**Computed elastic constant C12, elastic constant C44, transverse speed of sound and density of states at the Fermi level across a set of crystals that contain nitrogen**

All values of elastic constant C12, elastic constant C44, transverse speed of sound and density of states at the Fermi level in this table come from r2SCAN calculations performed with the unnamed plane-wave code on 6 crystals that contain nitrogen.

```
crystal  structure  C12 (GPa)  C44 (GPa)  transverse speed of sound (km/s)  DOS at the Fermi level (states/eV per atom)
WN         WC type     196.26      128.1                               3.4                                        0.484
TiInN2      P4/mmm     122.63      112.0                               4.0                                        0.438
TaN        WC type     213.08      250.9                               4.1                                        0.027
HfTiN2      P4/mmm     199.93      148.1                               4.3                                        0.399
VN       rock salt     177.33      142.3                               5.3                                        0.867
ScTiN2      P4/mmm     132.06      194.5                               6.3                                        0.283
```

Crystals with a higher elastic constant C44 tend to have a lower density of states at the Fermi level. This does not hold for VN compared with TiInN2. With a higher elastic constant C44, 142.3 GPa versus 112.0 GPa, VN nonetheless has a higher density of states at the Fermi level, 0.867 states/eV per atom versus 0.438 states/eV per atom.